### Calculated elastic constant C13, Poisson's ratio and estimated Vickers hardness for crystals that contain phosphorus

Using MACE with MACE-MPA-0, we computed the elastic constant C13, Poisson's ratio and estimated Vickers hardness of 18 crystals that contain phosphorus. The table gives the values.

| crystal | C13 (GPa) | Poisson's ratio | estimated Vickers hardness (GPa) |
|---|---|---|---|
| Ga2SbP (P-4m2) | 48 | 0.274 | 4.9 |
| Ga3AsP2 (P3m1) | 43 | 0.274 | 6.2 |
| In6As3P2N (P31m) | 37 | 0.333 | 3.5 |
| Al3GaIn4P8 (P3m1) | 44 | 0.300 | 5.5 |
| Al2Ga5As5P2 (R3m) | 43 | 0.289 | 5.7 |
| GaIn2As2P (I-4m2) | 51 | 0.311 | 3.9 |
| InP (wurtzite) | 37 | 0.310 | 4.3 |
| In3AsP2 (P3m1) | 39 | 0.322 | 3.9 |
| GaP (wurtzite) | 42 | 0.279 | 6.4 |
| Ga3AsP2 (I-4m2) | 58 | 0.272 | 6.3 |
| Al6As3P2N (P3m1) | 61 | 0.354 | 4.2 |
| Al4SbAs2P (R3m) | 47 | 0.309 | 5.0 |
| InB2As2P (P3m1) | 74 | 0.341 | 4.4 |
| In5As2P2N (R3m) | 43 | 0.337 | 3.6 |
| AlBP2 (P-4m2) | 65 | 0.277 | 6.3 |
| Ga5As4P (R3m) | 37 | 0.275 | 5.5 |
| In2AsP (P3m1) | 33 | 0.314 | 3.8 |
| In2AsP (P-4m2) | 51 | 0.323 | 3.7 |

In most cases, the crystals with the higher Poisson's ratio showed the lower estimated Vickers hardness. The trend did not hold for InB2As2P and In2AsP (P3m1): InB2As2P had the higher Poisson's ratio (0.341, against 0.314 for In2AsP (P3m1)), but its estimated Vickers hardness, 4.4 GPa, was higher than that of In2AsP (P3m1), 3.8 GPa. Some of these crystals exist only on paper, and calculations of this kind do not tell whether they can be made.